Calculated maximum shift of a host atom, defect formation energy, outward shift of the neighbours and gap between filled and empty levels of point defects in crystals that contain selenium

Calculated values of maximum shift of a host atom, defect formation energy, outward shift of the neighbours and gap between filled and empty levels are reported here for 13 point defects in crystals that contain selenium. All calculations used PBEsol as implemented in VASP 6.6.1.

```
crystal,crystal structure,defect,max. shift of a host atom (Å),defect formation energy (eV),mean outward shift of neighbours (Å),gap between filled and empty levels (eV)
Cd2SeS,P3m1,"S-on-Se antisite, cell of 36 atoms",0.102,-0.15,-0.1,0.691
Pb4TeSe3,R-3m,"Se-on-Te antisite, cell of 32 atoms",0.094,-0.28,-0.1,0.130
SnSeS,I4_1md,"S vacancy, cell of 23 atoms",0.490,1.41,0.1,0.123
Zn2SeS,R3m,"Se vacancy, cell of 27 atoms",0.615,3.10,-0.3,2.078
Cd3Hg3Se5S,P3m1,"S-on-Se antisite (site 1 of 5), cell of 36 atoms",0.108,0.00,-0.1,0.000
Zn3Cd3Te5Se,P3m1,"Cd-on-Te antisite (site 5 of 5), cell of 36 atoms",0.868,2.48,-0.1,0.099
GaInAg2Se4,C2,"Se-on-In antisite, +2.4% biaxial strain in the (110) plane, cell of 32 atoms",0.352,2.62,0.1,0.055
PdPtSe4,P2_1/c,"Pd-on-Pt antisite, cell of 24 atoms",0.019,-0.05,0.0,0.062
HfCrCuSe4,P2/m,"Cu-on-Cr antisite, cell of 28 atoms",0.268,1.19,0.0,0.000
Zn3Hg3TeSe5,P3m1,"Hg vacancy (next to 1 Se and 3 Te), cell of 35 atoms",0.465,0.31,-0.4,0.000
LiAgSe,P2_1,"Ag-on-Li antisite (4-fold site), cell of 24 atoms",0.448,1.84,0.1,0.149
Sn2Pb3Te4Se,R3m,"Se-on-Sn antisite (site 2 of 2), cell of 30 atoms",0.178,1.59,0.0,0.079
Cd4Te2SeS,Pm,"Te vacancy (site 1 of 2), cell of 31 atoms",0.818,1.72,-0.3,0.598
```

The data show a tendency for defect formation energy to increase with maximum shift of a host atom: entries with a larger maximum shift of a host atom mostly have a higher defect formation energy. The S vacancy in SnSeS and the Se-on-In antisite in GaInAg2Se4 do not follow this tendency. The S vacancy in SnSeS has the larger maximum shift of a host atom (0.490 Å against 0.352 Å), but its defect formation energy is lower (1.41 eV against 2.62 eV). A second exception is the Hg vacancy in Zn3Hg3TeSe5 against the Se-on-Sn antisite in Sn2Pb3Te4Se: the maximum shift of a host atom of the Hg vacancy in Zn3Hg3TeSe5 is larger (0.465 Å against 0.178 Å), yet its defect formation energy is lower (0.31 eV against 1.59 eV). Averaged over the 3 entries that contain zinc, the maximum shift of a host atom is 0.649 Å, compared with 0.288 Å for the rest. All defects considered are neutral. Their energies are given for atoms exchanged with the pure elements.